For 13 crystals of space group Pmm2, the Debye temperature and mean nearest-neighbour distance were calculated with PET-OMat-S, using UPET, and are collected in the following table.

\begin{tabular}{lrr}
\hline
crystal & elastic Debye temperature (K) & mean nearest-neighbour distance (Å) \\
\hline
Ni2SiGe & 370 & 2.359 \\
Cd2Hg2Te2SeS & 153 & 2.704 \\
Co3Ni2Ru3 & 493 & 2.518 \\
Fe3Co4Ni5 & 476 & 2.481 \\
Zn2Cd2Te3Se & 192 & 2.651 \\
CuIrWMo & 344 & 2.709 \\
Cu4Ag3Pt & 253 & 2.658 \\
Nb3MoN4 & 689 & 2.212 \\
Ga2InAuSb4 & 152 & 2.713 \\
Ru5Mo3 & 431 & 2.690 \\
TaWCN & 604 & 2.208 \\
ZrVSiGe & 370 & 2.589 \\
NiAg3 & 221 & 2.785 \\
\hline
\end{tabular}

A tendency can be seen for the mean nearest-neighbour distance to be smaller where the Debye temperature is higher. Against this tendency, CuIrWMo has a higher Debye temperature than Zn2Cd2Te3Se (344 K against 192 K) and still a larger mean nearest-neighbour distance (2.709 Å against 2.651 Å).

A mean Debye temperature of 488 K is found for the 3 crystals that contain molybdenum, compared with 328 K for the rest. Of all crystals listed, Nb3MoN4 has the highest Debye temperature, at 689 K, and Ga2InAuSb4 the lowest, at 152 K.